**Computed defect formation energy, maximum shift of a host atom and outward shift of the neighbours of point defects in crystals that contain germanium**

For 13 point defects in crystals that contain germanium, the table gives defect formation energy, maximum shift of a host atom and outward shift of the neighbours. The values come from SevenNet-l3i5 calculations run in SevenNet 0.13.0.

| crystal | crystal structure | defect | defect formation energy (eV) | max. shift of a host atom (Å) | mean outward shift of neighbours (Å) |
|---|---|---|---|---|---|
| Ge5C | C2/m | Ge vacancy (site 2 of 5), cell of 23 atoms | 1.544 | 0.33 | 0.22 |
| Ti4PdPt3Ge4 | P-43m | Pd-on-Ge antisite, cell of 24 atoms | 0.960 | 0.14 | 0.09 |
| ZnRu2Ge | P4/mmm | Zn-on-Ge antisite, cell of 32 atoms | 0.538 | 0.08 | 0.05 |
| SiGeSn | P3m1 | Ge-on-Si antisite (next to 3 Ge and 1 Sn), cell of 24 atoms | -0.329 | 0.06 | 0.04 |
| PdPt7Si7Ge | Pm | Ge-on-Pt antisite (site 3 of 5), cell of 32 atoms | 2.196 | 0.21 | 0.03 |
| Mg8SiGe3 | Pm-3m | Mg vacancy, cell of 23 atoms | 0.869 | 0.16 | 0.02 |
| Zr2SiGeO8 | I-4 | Si-on-Zr antisite (site 1 of 2), cell of 24 atoms | 6.088 | 0.47 | -0.01 |
| TiGeO4 | Cmmm | O vacancy (next to 1 Ge and 2 Ti), cell of 23 atoms | 4.317 | 0.65 | -0.10 |
| Si7Ge2Sn | R3m | Si vacancy (site 7 of 7), cell of 29 atoms | 1.909 | 0.58 | -0.32 |
| Ge2TeS | Cm | Te vacancy, cell of 35 atoms | 1.665 | 0.76 | -0.32 |
| Hf2SiGeO8 | I-4 | O vacancy (next to 1 Ge), cell of 23 atoms | 3.821 | 0.33 | -0.33 |
| Ge15Sn | P3m1 | Ge vacancy (site 1 of 15), cell of 47 atoms | 1.402 | 0.51 | -0.40 |
| Si3Ge2C | P3m1 | C-on-Ge antisite (site 2 of 2), cell of 24 atoms | -0.114 | 0.45 | -0.40 |

On the whole, maximum shift of a host atom runs against outward shift of the neighbours: where the outward shift of the neighbours is larger, the maximum shift of a host atom tends to be smaller. Compare the O vacancy in TiGeO4 with the C-on-Ge antisite in Si3Ge2C. The O vacancy in TiGeO4 has the larger outward shift of the neighbours, -0.10 Å against -0.40 Å, and still its maximum shift of a host atom of 0.65 Å is larger than the 0.45 Å of the C-on-Ge antisite in Si3Ge2C.

These are neutral defects, and their energies take the pure elements as the source and sink of atoms.